The table below lists the shear modulus, Debye temperature and volume per atom of 12 crystals that contain titanium, all calculated with PET-OMat-S in UPET.

\begin{tabular}{lrrr}
\hline
crystal & shear modulus (GPa) & elastic Debye temperature (K) & volume per atom (Å³) \\
\hline
TiCrC2 (P4/mmm) & 150 & 818 & 9.4 \\
Ti2VCN2 (I4mm) & 173 & 879 & 9.5 \\
TiCrCN (Pmmm) & 130 & 758 & 9.5 \\
TiNb2CrN4 (P2/m) & 99 & 580 & 10.1 \\
HfTi2N3 (I4/mmm) & 147 & 635 & 10.4 \\
Ti2NbMoC4 (R3m) & 169 & 767 & 10.6 \\
TiNbO4 (I4\_1md) & 80 & 597 & 11.6 \\
Ti2SiC (R-3m) & 82 & 614 & 13.1 \\
Ti4Ni4Si3Ge (Pm) & 84 & 521 & 13.4 \\
Ti3NbSi4Ge4 (C2) & 95 & 538 & 15.3 \\
TiPtRuSi2 (I-4m2) & 64 & 365 & 15.4 \\
TiTa8NbMo2 (P-1) & 46 & 235 & 17.7 \\
\hline
\end{tabular}

Of the crystals listed, Ti2VCN2 has the highest shear modulus, at 173 GPa, whilst TiTa8NbMo2 has the lowest, at 46 GPa. Debye temperature and shear modulus broadly go together here: a higher Debye temperature usually comes with a higher shear modulus. TiNbO4 goes against this: its Debye temperature is higher than that of Ti4Ni4Si3Ge (597 K against 521 K), yet its shear modulus is lower (80 GPa against 84 GPa). Likewise for Ti2SiC and TiNb2CrN4, where Ti2SiC has the higher Debye temperature of the two at 614 K (against 580 K for TiNb2CrN4) but a shear modulus of 82 GPa, which is lower than the 99 GPa found for TiNb2CrN4.